## The densities of states near the Fermi level of crystals of space group R-3m

We calculated the densities of states near the Fermi level of 10 crystals of space group R-3m. The method was r2SCAN, and the program was VASP. The results fill the table below. The atom positions and cell shapes come from an earlier relaxation with PBEsol. No calculation went into the mean atomic mass. The formula determines it.

| crystal | mean atomic mass (u) | DOS within 0.2 eV of the Fermi level (states/eV per atom) |
|---|---|---|
| Mn3Fe4 | 55.5 | 0.9 |
| TiS | 40.0 | 0.8 |
| ZrMn2Ru4Mo | 87.7 | 0.6 |
| Sb2TeSe | 112.5 | 0.5 |
| NiCu3 | 62.3 | 0.5 |
| Ni3Sn2S2 | 68.2 | 0.4 |
| Hg4Sb | 184.8 | 0.4 |
| NiPtSi4 | 61.0 | 0.3 |
| Al3Ni | 34.9 | 0.3 |
| CoNiSi2Ge2 | 53.2 | 0.2 |

There is no obvious pattern between the density of states near the Fermi level and the mean atomic mass in these data. At the top for density of states near the Fermi level stands Mn3Fe4, with 0.9 states/eV per atom. At the bottom stands CoNiSi2Ge2, with 0.2 states/eV per atom. Split the table in two. The 5 crystals that contain nickel average 0.3 states/eV per atom in density of states near the Fermi level, the rest 0.6 states/eV per atom.